### The shear modulus and mean nearest-neighbour distance of crystals of space group P1

The following table summarises calculated shear modulus and mean nearest-neighbour distance for 12 crystals of space group P1, obtained with PET-OMat-S+D3(BJ) in UPET.

```
crystal,shear modulus (GPa),mean nearest-neighbour distance (Å)
Rb2Au2I3Cl3,3.28,2.6321
Cd2GeSnP4,28.74,2.3986
In4Cu4Te3SeS4,20.45,2.3964
Zr3Si6Ge3N16,71.42,1.7742
Zn10Te3SeS6,29.02,2.3857
ZnCdAsPS6,15.85,2.2073
AlGaInAs3,32.67,2.4824
Mg2Zn2Br3Cl5,12.15,2.5184
MgZnIn2Si2N6,85.41,1.8539
Si3GeSn2C4,101.01,2.0069
BiSb5Te3Se4S2,17.19,2.8043
Mg3Zn3Hg2Se4S4,19.28,2.4132
```

- Among all entries, the highest shear modulus is found for Si3GeSn2C4 and the lowest shear modulus for Rb2Au2I3Cl3, with values of 101.01 GPa and 3.28 GPa respectively.
- In these crystals, a larger mean nearest-neighbour distance generally goes along with a lower shear modulus.
- A counterexample is provided by AlGaInAs3, whose mean nearest-neighbour distance of 2.4824 Å is larger than the 2.2073 Å of ZnCdAsPS6, while its shear modulus of 32.67 GPa is higher than that of ZnCdAsPS6, which is 15.85 GPa.
- The 3 crystals that contain silicon have a mean shear modulus of 85.95 GPa, while the mean for the remaining crystals is 19.85 GPa.